Table of densities of states near the Fermi level for crystals of space group Pmm2

Using GPAW 26.7.0, the densities of states near the Fermi level of 12 crystals of space group Pmm2 were calculated with revPBE. The results are tabulated below. Structural relaxation had been carried out separately, with r2SCAN, prior to these calculations. The mean atomic mass is not a calculated result. It follows directly from the chemical formula.

\begin{tabular}{lrr}
\hline
crystal & DOS within 0.2 eV of the Fermi level (states/eV per atom) & mean atomic mass (u) \\
\hline
TiMo & 1.107 & 72 \\
NbPtIrW5 & 1.045 & 175 \\
ZrNbV2Si4 & 0.693 & 50 \\
PtIrWMo & 0.514 & 167 \\
Ta5NbPtIr & 0.728 & 173 \\
NbPtIrW & 0.694 & 166 \\
AlCu3Ag4 & 0.290 & 81 \\
TaPtIrW & 0.678 & 188 \\
PtIrRuW & 0.861 & 168 \\
Nb3Al2Mo3 & 0.929 & 78 \\
NbPtIrMo5 & 1.206 & 120 \\
TaWC2 & 0.620 & 97 \\
\hline
\end{tabular}

The mean atomic mass and the density of states near the Fermi level do not appear to be related in any clear way here. The density of states near the Fermi level ranges from 0.290 states/eV per atom for AlCu3Ag4 to 1.206 states/eV per atom for NbPtIrMo5.